We calculate the formation energy and density of states near the Fermi level of 8 crystals of space group I4_1md with PBE, using SIESTA, and collect the results in the table below. The calculations do not produce the mean atomic mass, which follows from the chemical formula.

```
crystal  mean atomic mass (u)  formation energy (eV/atom)  DOS within 0.2 eV of the Fermi level (states/eV per atom)
LaInAs                    110                     −0.7319                                                       0.39
ReMoB2                     76                     −0.3280                                                       0.58
WP                        107                     −0.3678                                                       0.55
ZrNbCN                     53                     −1.2238                                                       0.33
MoAs                       85                     −0.1264                                                       0.76
LaInSb                    125                     −0.5818                                                       0.41
MnMoB2                     43                     −0.5076                                                       0.48
CrMoB2                     42                     −0.5139                                                       0.48
```

The density of states near the Fermi level ranges from 0.33 states/eV per atom for ZrNbCN to 0.76 states/eV per atom for MoAs. The formation energy mostly increases along with the density of states near the Fermi level: a higher density of states near the Fermi level usually comes with a higher formation energy.